**Crystals that contain nitrogen: computed static permittivity, volume per atom and refractive index**

This entry collects static permittivity, volume per atom and refractive index of 13 crystals that contain nitrogen, each obtained with r2SCAN+D3(BJ)-ATM in the unnamed code.

| crystal | structure | static relative permittivity | volume per atom (Å³) | long-wavelength refractive index |
|---|---|---|---|---|
| Sc4AlN5 | C2/m | 44 | 10.720 | 2.96 |
| Sc4InN5 | C2/m | 41 | 11.544 | 2.94 |
| Zr2TiZn3N6 | P31m | 53 | 11.675 | 2.93 |
| Ti2N2O | I4/mmm | 28 | 14.009 | 2.82 |
| ZrZnN2 | P3m1 | 35 | 12.194 | 2.82 |
| Hf3Ge3N8 | Imm2 | 27 | 11.902 | 2.79 |
| ZrTiN2O | I4mm | 23 | 15.829 | 2.54 |
| Ag2AsPN4 | I-4 | 11 | 11.783 | 2.44 |
| Zr3TiN4O2 | Amm2 | 17 | 16.769 | 2.41 |
| Al2GaInN4 | I-4 | 9 | 11.704 | 2.27 |
| AlCdNO | Pmc2_1 | 10 | 12.654 | 2.17 |
| MgGeN2 | I-42d | 9 | 11.644 | 2.17 |
| BN | zinc blende | 7 | 5.854 | 2.11 |

Among these crystals, the highest refractive index belongs to Sc4AlN5 and the lowest refractive index to BN. A higher refractive index generally goes with a higher static permittivity across these crystals. Al2GaInN4 and AlCdNO go against this tendency: Al2GaInN4 has the higher refractive index (2.27 against 2.17), yet its static permittivity is lower (9 against 10).